Listed below are the density of states near the Fermi level, mean nearest-neighbour distance and density of 12 crystals that contain titanium. The numbers come from calculations with HSE03 as the method and the unnamed code as the code. Unlike the other columns, the mean atomic mass needs no calculation. It is fixed by the chemical formula.

| crystal | structure | DOS within 0.2 eV of the Fermi level (states/eV per atom) | mean atomic mass (u) | mean nearest-neighbour distance (Å) | density (g/cm³) |
|---|---|---|---|---|---|
| ZrTi3C4 | Cmmm | 0.104 | 35 | 2.1814 | 5.5 |
| TiAl | P4/mmm | 0.609 | 37 | 2.8046 | 3.9 |
| Ti2GeC | P6_3/mmc | 0.309 | 45 | 2.2642 | 5.7 |
| Ti2AlC | P6_3/mmc | 0.261 | 34 | 2.2900 | 4.1 |
| TiMo3 | Immm | 0.495 | 84 | 2.6848 | 9.0 |
| Ti2TaPd3Ge3 | Amm2 | 0.373 | 90 | 2.5475 | 9.7 |
| HfTi2N | Cmmm | 0.320 | 72 | 2.1031 | 8.1 |
| TiAl3Ni2 | P-3m1 | 0.421 | 41 | 2.4974 | 5.1 |
| Ti2Pd3WGe3 | Amm2 | 0.543 | 91 | 2.5310 | 9.8 |
| Ti4W5 | P-3m1 | 0.987 | 123 | 2.5963 | 12.8 |
| Ti2Pd3MoGe3 | Amm2 | 0.560 | 81 | 2.5314 | 8.8 |
| HfTi3CN3 | Pm-3m | 0.317 | 47 | 2.1634 | 7.7 |

Crystals with a larger mean nearest-neighbour distance tend to have a higher density of states near the Fermi level as well. Ti2AlC and HfTi2N go against this tendency: Ti2AlC has the larger mean nearest-neighbour distance (2.2900 Å against 2.1031 Å), yet its density of states near the Fermi level is lower, 0.261 states/eV per atom against 0.320 states/eV per atom.

The tendency is broken by TiMo3 and Ti2Pd3MoGe3 as well. Here the larger mean nearest-neighbour distance belongs to TiMo3, 2.6848 Å as opposed to 2.5314 Å, whereas the density of states near the Fermi level is lower for TiMo3 (0.495 states/eV per atom) than for Ti2Pd3MoGe3 (0.560 states/eV per atom). No crystal here exceeds Ti4W5 in density of states near the Fermi level, which reaches 0.987 states/eV per atom, and none falls below ZrTi3C4, which comes to 0.104 states/eV per atom. The 4 crystals that contain carbon have a mean density of states near the Fermi level of 0.248 states/eV per atom, the others one of 0.538 states/eV per atom. Not all of the crystals here are known to be makeable. Some exist only on paper, and the calculations do not settle the question.